# Computed distance to the site's neighbours and change in volume per atom for point defects in crystals that contain ruthenium

For 11 point defects in crystals that contain ruthenium, the table gives the distance to the site's neighbours and change in volume per atom, all calculated in MACE at the MACE-MPA-0 level.

```json
[
  {"crystal": "RuSn2", "crystal structure": "I4/mcm", "defect": "Pd-doped, cell of 24 atoms", "mean distance to neighbours (Å)": 2.8662, "change in volume (%)": 0.71},
  {"crystal": "MgZrGaRu", "crystal structure": "F-43m", "defect": "Sc-doped, cell of 32 atoms", "mean distance to neighbours (Å)": 2.7979, "change in volume (%)": -0.09},
  {"crystal": "LiIn2Ru", "crystal structure": "Heusler", "defect": "Ag-doped, cell of 32 atoms", "mean distance to neighbours (Å)": 2.7937, "change in volume (%)": -0.72},
  {"crystal": "Nb3Ru", "crystal structure": "P4/mmm", "defect": "Mo-doped, cell of 32 atoms", "mean distance to neighbours (Å)": 2.7734, "change in volume (%)": -0.41},
  {"crystal": "Ru4Si3Ge", "crystal structure": "R3", "defect": "6.25% Mn", "mean distance to neighbours (Å)": 2.7002, "change in volume (%)": -0.65},
  {"crystal": "YRu3B2", "crystal structure": "P6/mmm", "defect": "8.33% P", "mean distance to neighbours (Å)": 2.2671, "change in volume (%)": 1.63},
  {"crystal": "Ir3RuO8", "crystal structure": "Cmmm", "defect": "12.5% F", "mean distance to neighbours (Å)": 2.1178, "change in volume (%)": 1.38},
  {"crystal": "Ba2TiRuO6", "crystal structure": "Fm-3m", "defect": "Zr-doped, cell of 40 atoms", "mean distance to neighbours (Å)": 2.0921, "change in volume (%)": 2.14},
  {"crystal": "Sr2RuSnO6", "crystal structure": "I4/m", "defect": "Al-doped, cell of 40 atoms", "mean distance to neighbours (Å)": 1.9760, "change in volume (%)": -2.71},
  {"crystal": "RuWO5", "crystal structure": "Amm2", "defect": "5% N, +0.75% biaxial strain in the (100) plane", "mean distance to neighbours (Å)": 1.8689, "change in volume (%)": 0.05},
  {"crystal": "SrRuP2O8", "crystal structure": "C2/m", "defect": "12.5% N", "mean distance to neighbours (Å)": 1.6555, "change in volume (%)": -0.48}
]
```

Zr-doped Ba2TiRuO6 comes out on top for change in volume per atom with 2.14 %, while Al-doped Sr2RuSnO6 sits at the bottom with -2.71 %. For this set, the distance to the site's neighbours and the change in volume per atom look largely unrelated.